**Crystals that contain tin: calculated longitudinal speed of sound, transverse speed of sound and elastic constant C12**

Calculated values of longitudinal speed of sound, transverse speed of sound and elastic constant C12 are reported here for 9 crystals that contain tin. They were obtained with VASP at the PBEsol level.

| crystal | structure | longitudinal speed of sound (km/s) | transverse speed of sound (km/s) | C12 (GPa) |
|---|---|---|---|---|
| CsSn2AsBr2 | P-6m2 | 3.0 | 1.6 | 23.0 |
| SrSnO3 | cubic perovskite | 6.7 | 3.9 | 81.8 |
| Cu2SnBi | P-6m2 | 3.7 | 1.9 | 75.2 |
| RbLaSn2O6 | P4/mmm | 6.4 | 3.6 | 81.7 |
| TiSnPb2O6 | Fm-3m | 5.2 | 2.3 | 115.7 |
| ScPdSn | half-Heusler | 4.6 | 2.2 | 79.7 |
| GdAuSn | half-Heusler | 3.7 | 2.0 | 61.3 |
| MgAuSn | half-Heusler | 3.7 | 1.9 | 61.3 |
| Sn4PbTe4Se | I4/mmm | 3.5 | 2.0 | 56.0 |

The values of transverse speed of sound span the interval between 1.6 km/s, for CsSn2AsBr2, and 3.9 km/s, for SrSnO3. The longitudinal speed of sound and the transverse speed of sound are positively correlated in this set, in that a higher longitudinal speed of sound usually goes together with a higher transverse speed of sound. Cu2SnBi and Sn4PbTe4Se provide a counterexample. The longitudinal speed of sound of Cu2SnBi is higher (3.7 km/s against 3.5 km/s), but the transverse speed of sound of Cu2SnBi is lower (1.9 km/s against 2.0 km/s). The 3 crystals that contain oxygen have a mean transverse speed of sound of 3.3 km/s, compared with 1.9 km/s for the remainder.